Crystals of four elements, effective hole mass and formation energy

This table holds calculated effective hole mass and formation energy for 10 crystals of four elements. The method was PBE, and the program was VASP.

| crystal | hole mass (mₑ) | formation energy (eV/atom) |
|---|---|---|
| Si3GeSn4O16 (Pmm2) | 1.483 | -1.892 |
| ScAl2InO6 (P2_1/c) | 1.282 | -2.601 |
| Ta2GeSnO8 (I-4) | 0.970 | -2.097 |
| NaLiV2O4 (P-3m1) | 0.944 | -2.260 |
| ScAl3In2N6 (P3m1) | 0.499 | -0.838 |
| Sc2AlGaN4 (P-1) | 0.404 | -1.173 |
| ZnCdSeS (Pm) | 0.245 | -0.666 |
| Li4ZnCd3P4 (P-43m) | 0.181 | -0.493 |
| Cd7Te2Se2S3 (Imm2) | 0.158 | -0.560 |
| K2SnPbBr6 (P4/mmm) | 0.112 | -1.244 |

- Formation energy and effective hole mass tend to move in opposite directions in this table.
- The tendency fails for ZnCdSeS and K2SnPbBr6: formation energy -0.666 eV/atom against -1.244 eV/atom, effective hole mass 0.245 mₑ against 0.112 mₑ. The crystal with the higher formation energy, ZnCdSeS, has the larger effective hole mass.
- The tendency likewise fails for Si3GeSn4O16 against NaLiV2O4: a higher formation energy (-1.892 eV/atom against -2.260 eV/atom) goes with a larger effective hole mass (1.483 mₑ against 0.944 mₑ).